Calculated values only: volume per atom, formation energy and density of 7 crystals that contain tungsten, obtained with VASP at the BEEF-vdW level.

```
crystal          volume per atom (Å³)  formation energy (eV/atom)  density (g/cm³)
W2SiGe3 (Amm2)                  14.99                        0.04           11.327
Zr2HfW3N6 (P3)                  11.84                       -0.93           11.650
ZrHf2W3N6 (P3)                  11.79                       -0.93           12.722
Cu2W (P6/mmm)                   13.43                        0.42           12.815
HfWSi (Pnma)                    16.63                       -0.61           12.996
Pt2WMo5 (P-4m2)                 15.86                       -0.06           13.793
Ta2PtW (Ama2)                   17.06                       -0.24           18.026
```

At 17.06 Å³, the volume per atom of Ta2PtW is the largest in the set, while ZrHf2W3N6 sits at the bottom with 11.79 Å³. Sorting by volume per atom puts the crystals roughly, but not strictly, in order of rising density.

Not every pair fits. W2SiGe3 has 14.99 Å³ for the volume per atom and ZrHf2W3N6 has 11.79 Å³, but the density of W2SiGe3 (11.327 g/cm³) is lower than that of ZrHf2W3N6 (12.722 g/cm³). Rule used throughout: density equals mean atomic mass over volume per atom. Mass in u over volume in Å³, times 1.6605, gives g/cm³. Averaged over the 3 crystals that contain hafnium, the volume per atom is 13.42 Å³, against 15.33 Å³ for the rest.